### Calculated defect formation energy and maximum shift of a host atom of point defects in crystals that contain nitrogen

In this example we consider 19 point defects in crystals that contain nitrogen. For each of them the defect formation energy and maximum shift of a host atom were calculated at the PBE level using VASP 6.6.1, and the results are collected in the following table.

```
crystal     crystal structure                                                                              defect  defect formation energy (eV)  max. shift of a host atom (Å)
AlIn5N6                  P3m1                                   Al-on-In antisite (site 2 of 5), cell of 36 atoms                          -2.8                          0.239
AlGa3As2N2               P3m1                                                   As interstitial, cell of 33 atoms                           2.3                          1.127
MoN                  P6_3/mmc  Mo vacancy (site 1 of 2), −1% biaxial strain in the (0001) plane, cell of 31 atoms                           0.9                          0.179
Al2InN3                    Cm                                          In vacancy (site 1 of 2), cell of 35 atoms                           5.4                          0.110
Na5C3N6                 Im-3m                                                         N vacancy, cell of 27 atoms                          -0.5                          0.320
Al2GaN3                  Immm                                           N vacancy (site 2 of 2), cell of 29 atoms                           4.2                          0.184
CaCN2                    R-3m                                                   N-on-C antisite, cell of 32 atoms                           3.6                          0.018
AlGaIn2N4                  Cm                                                        Al vacancy, cell of 31 atoms                           8.3                          0.472
Hf2TiCN2                 P3m1                                           N vacancy (site 4 of 4), cell of 35 atoms                           3.2                          0.051
YAl2N3                  P-3m1                                                  N-on-Al antisite, cell of 24 atoms                           8.9                          0.240
InAlN2                   P3m1                                                    N interstitial, cell of 37 atoms                           2.9                          0.685
NbMoN2               P6_3/mmc                                                 Nb-on-Mo antisite, cell of 32 atoms                          -1.4                          0.014
AlInSbN                  P3m1                                                        Sb vacancy, cell of 35 atoms                           0.5                          0.546
GaInN2                    R3m                                 N vacancy (next to 3 Ga and 1 In), cell of 27 atoms                           2.1                          0.325
ZrHfCN                    R3m                                                    N interstitial, cell of 29 atoms                           2.5                          0.166
Ga2PN                    P3m1         P-on-N antisite, −4.5% biaxial strain in the (0001) plane, cell of 36 atoms                           0.3                          0.363
AlN                  wurtzite                                                   Al interstitial, cell of 49 atoms                           9.4                          0.902
TiN                 rock salt                                                    H interstitial, cell of 33 atoms                           2.4                          0.185
Ga4P3N                  P-43m                                                    F interstitial, cell of 33 atoms                          -1.2                          0.113
```

- We find no clear connection between defect formation energy and maximum shift of a host atom among these crystals.
- Of the crystals in the table, the As interstitial in AlGa3As2N2 has the largest maximum shift of a host atom, 1.127 Å, and the Nb-on-Mo antisite in NbMoN2 has the smallest, 0.014 Å.
- Averaged over the 9 crystals that contain aluminium, the maximum shift of a host atom comes to 0.501 Å, compared with 0.173 Å for the others.

The defects considered here are neutral, and their energies refer to atoms exchanged with the pure elements.